Density and mean nearest-neighbour distance of crystals of space group P4_2/mmc from calculation

Calculations with PET-OMat-S in UPET 0.3.1 supplied the density and mean nearest-neighbour distance shown here for 13 crystals of space group P4_2/mmc. Only the formula is needed for the mean atomic mass, so it is not a result of the calculations.

| crystal | mean atomic mass (u) | density (g/cm³) | mean nearest-neighbour distance (Å) |
|---|---|---|---|
| PtSe | 137.0 | 10.24 | 2.4598 |
| MnInNiAu | 106.4 | 11.04 | 2.8115 |
| PtO | 105.5 | 13.32 | 2.0599 |
| ScAuGe | 104.9 | 8.08 | 2.8098 |
| PdSe | 92.7 | 6.81 | 2.4678 |
| MnNi2Sb | 73.5 | 8.49 | 2.5917 |
| NiSe | 68.8 | 6.08 | 2.3264 |
| PdO | 61.2 | 7.91 | 2.0498 |
| TaO2F | 58.0 | 6.26 | 1.9661 |
| BaCaLuAsO6 | 52.3 | 6.62 | 2.0929 |
| CuS | 47.8 | 4.38 | 2.2966 |
| NiS | 45.4 | 4.76 | 2.1964 |
| NiO | 37.3 | 5.92 | 1.9170 |

PtO has the highest density in the table, at 13.32 g/cm³, and CuS the lowest, at 4.38 g/cm³. As a rule, though not always, the entries with a higher density also show a higher mean atomic mass. Consider PtO and PtSe. Although the density of PtO is higher (13.32 g/cm³ against 10.24 g/cm³), its mean atomic mass is lower: 105.5 u against 137.0 u. PtSe is the less dense of the two even though its atoms are heavier. They take up more room: 22.221 Å³ per atom against 13.155 Å³ for PtO. Density is mean atomic mass over volume per atom, so the larger volume outweighs the extra mass. Also against the trend: BaCaLuAsO6 has a higher density than NiSe (6.62 g/cm³ vs. 6.08 g/cm³) but a lower mean atomic mass (52.3 u vs. 68.8 u). Volume per atom explains why NiSe is less dense than BaCaLuAsO6 although its atoms are heavier: 18.799 Å³ against 13.117 Å³. Density is mean atomic mass divided by this volume. For NiSe 6.08 g/cm³, PdSe 6.81 g/cm³, PtSe 10.24 g/cm³, where one element moves down its group, the density goes up at every step.